## Calculated values: work function and density of states near the Fermi level of films with (001) faces that contain tungsten

The table below lists the work function and density of states near the Fermi level of 6 films with (001) faces that contain tungsten, calculated with LDA in SIESTA 5.4.2. The crystal structures were relaxed beforehand with PBE.

\begin{tabular}{lrrrr}
\hline
crystal & crystal structure & film & work function (eV) & DOS within 0.2 eV of the Fermi level (states/eV per atom) \\
\hline
NbW(001) & P2\_1/m & 21.2 Å & 3.6 & 0.7 \\
TaW2Si6(001) & Fmmm & 13.8 Å & 4.5 & 0.5 \\
NbW2Si6(001) & C2/m & 18.1 Å & 4.3 & 0.4 \\
W2MoSi6(001) & Immm & 9.7 Å & 4.9 & 0.5 \\
TaNbW2(001) & C2/c & 6.9 Å & 4.6 & 1.0 \\
IrWO4(001) & P2\_1/c & 7.8 Å & 5.7 & 0.5 \\
\hline
\end{tabular}

The density of states near the Fermi level and the work function of these crystals show no evident connection. Among these crystals, TaNbW2(001) shows the highest density of states near the Fermi level (1.0 states/eV per atom), while NbW2Si6(001) shows the lowest (0.4 states/eV per atom).